### Table of density, volume per atom and maximum zone-centre phonon frequency without LO shift for crystals that contain gallium

For 15 crystals that contain gallium, the table gives the density, volume per atom and maximum zone-centre phonon frequency without LO shift as calculated with MACE-MPA-0 in MACE. Unlike the other columns, the mean atomic mass is fixed by the chemical formula.

```
crystal,structure,mean atomic mass (u),density (g/cm³),volume per atom (Å³),"max. phonon at Γ, no LO shift (cm⁻¹)"
GaInBi2Se6,P-6m2,107.63,6.1,29.279,205.0
Ga2SbAs,P3m1,84.03,5.2,26.859,228.2
Ga7BiAs3N3,R3m,68.84,5.8,19.723,416.0
MgTi2Ga,I-4m2,47.44,4.5,17.484,310.8
GaCdAgPt,F-43m,121.27,11.6,17.352,148.3
Ga2CdSnO6,P-6m2,46.66,5.8,13.313,642.3
YAl2GaN4,Cm,33.58,4.4,12.767,690.1
MnGa2O4,spinel,36.91,5.4,11.329,651.5
Sc5GaN6,P-3m1,31.55,4.7,11.169,637.1
GaAlN2,R3m,31.18,4.6,11.157,710.3
YGa3N4,Cmmm,44.26,6.6,11.094,632.7
ScAlGa2O6,P-6m2,30.74,4.7,10.912,778.5
CrGaO3,R3c,33.94,5.6,10.155,695.6
LiGaSiO4,C2/m,24.11,4.1,9.819,935.9
AlGa2BN4,Pm,29.16,4.9,9.797,865.0
```

The highest maximum zone-centre phonon frequency without LO shift belongs to LiGaSiO4 (935.9 cm⁻¹), the lowest maximum zone-centre phonon frequency without LO shift to GaCdAgPt (148.3 cm⁻¹). The mean atomic mass tends to fall as the maximum zone-centre phonon frequency without LO shift rises. An exception: MnGa2O4, with a higher maximum zone-centre phonon frequency without LO shift than Sc5GaN6 (651.5 cm⁻¹ against 637.1 cm⁻¹), has a mean atomic mass of 36.91 u, which is higher than the 31.55 u of Sc5GaN6. Averaged over the 4 crystals that contain aluminium, the maximum zone-centre phonon frequency without LO shift is 761.0 cm⁻¹. Averaged over the others, it is 500.3 cm⁻¹.